The table below lists the electron mean free path at 300 K, product of resistivity and mean free path and volume per atom of 9 crystals that contain magnesium, calculated with r2SCAN in the unnamed plane-wave code.

| crystal | structure | electron mean free path at 300 K (nm) | resistivity × mean free path (×10⁻¹⁶ Ω m²) | volume per atom (Å³) |
|---|---|---|---|---|
| MgAu | CsCl type | 16.07 | 8.84 | 17.49 |
| MgScAu2 | Heusler | 7.49 | 9.30 | 18.38 |
| LiMg | P4/mmm | 16.85 | 9.82 | 20.18 |
| MgSc | CsCl type | 5.41 | 10.02 | 23.29 |
| MgScAg2 | Heusler | 7.83 | 10.47 | 18.89 |
| BaMgGa | P4/nmm | 4.57 | 20.75 | 30.65 |
| Ba3MgO | Pm-3m | 4.00 | 21.26 | 35.01 |
| SrMg2InGe | I4mm | 15.69 | 24.96 | 25.49 |
| Y3Mg2Sn | P-3m1 | 6.86 | 30.63 | 26.76 |

The electron mean free path at 300 K ranges from 4.00 nm for Ba3MgO to 16.85 nm for LiMg. In most cases, a longer electron mean free path at 300 K is accompanied by a smaller volume per atom. Compared with MgScAu2, LiMg has the longer electron mean free path at 300 K (16.85 nm against 7.49 nm) and nevertheless the larger volume per atom (20.18 Å³ against 18.38 Å³), contrary to the tendency.